Below are outward shift of the neighbours, defect formation energy and maximum shift of a host atom of 15 point defects in crystals that contain nitrogen. They come from PET-OMat-S calculations run in UPET.

```
crystal       crystal structure                                                                               defect  mean outward shift of neighbours (Å)  defect formation energy (eV)  max. shift of a host atom (Å)
Sc2InN3                  I4/mmm                                                  In-on-Sc antisite, cell of 30 atoms                                   0.1                          4.54                          0.083
ScAl2InN4                  P3m1                                                  In-on-Sc antisite, cell of 32 atoms                                   0.1                          3.65                          0.106
Hf3Nb2CN4                  R-3m                                    Nb-on-Hf antisite (site 2 of 2), cell of 40 atoms                                   0.0                          1.62                          0.086
Si2Ge3SnN8                   Pm                                    Sn-on-Ge antisite (site 1 of 3), cell of 42 atoms                                   0.1                          0.80                          0.287
Al4PN3                       Pm  Al vacancy (site 3 of 4), +1.5% biaxial strain in the (001) plane, cell of 31 atoms                                   0.3                          4.79                          0.630
Zn2GeSnN4                    Pc                                            N vacancy (site 4 of 4), cell of 31 atoms                                   0.0                          1.63                          0.236
TiN                      I4/mmm                Ti vacancy, +3.6% biaxial strain in the (001) plane, cell of 31 atoms                                   0.1                          3.55                          0.088
Ti6CN5                     C2/m                                   Ti vacancy (next to 2 C and 4 N), cell of 23 atoms                                   0.1                          4.42                          0.079
WMoN2                      P3m1                                                         Mo vacancy, cell of 35 atoms                                   0.0                          2.09                          0.111
ZrSi2Ge2SnN8                 Pm                                    Si-on-Ge antisite (site 2 of 2), cell of 28 atoms                                  -0.1                         -2.22                          0.120
YGa2N3                     P3m1                                           Ga vacancy (site 1 of 2), cell of 23 atoms                                   0.3                          6.33                          0.296
Ti2CN                      R-3m          N-on-C antisite, +1.5% biaxial strain in the (0001) plane, cell of 28 atoms                                   0.0                         -1.75                          0.013
Zr5HfN6                   P-6m2                                            N vacancy (site 2 of 3), cell of 35 atoms                                   0.0                          3.35                          0.066
W2MoN3                    P-6m2                                                   W-on-Mo antisite, cell of 24 atoms                                   0.0                          0.42                          0.017
AlGaIn2N4                    Pm                                    Al-on-In antisite (site 2 of 2), cell of 32 atoms                                  -0.2                         -3.00                          0.240
```

The highest defect formation energy belongs to the Ga vacancy in YGa2N3. The lowest belongs to the Al-on-In antisite in AlGaIn2N4. Sorting by the outward shift of the neighbours roughly sorts the crystals by the defect formation energy as well, in the same direction. The Sn-on-Ge antisite in Si2Ge3SnN8 and the N vacancy in Zr5HfN6 go against the tendency. The outward shift of the neighbours is larger for the Sn-on-Ge antisite in Si2Ge3SnN8, at 0.1 Å against 0.0 Å. Its defect formation energy is still lower, at 0.80 eV against 3.35 eV. We consider neutral defects only. Each energy assumes that atoms are exchanged with the pure elements.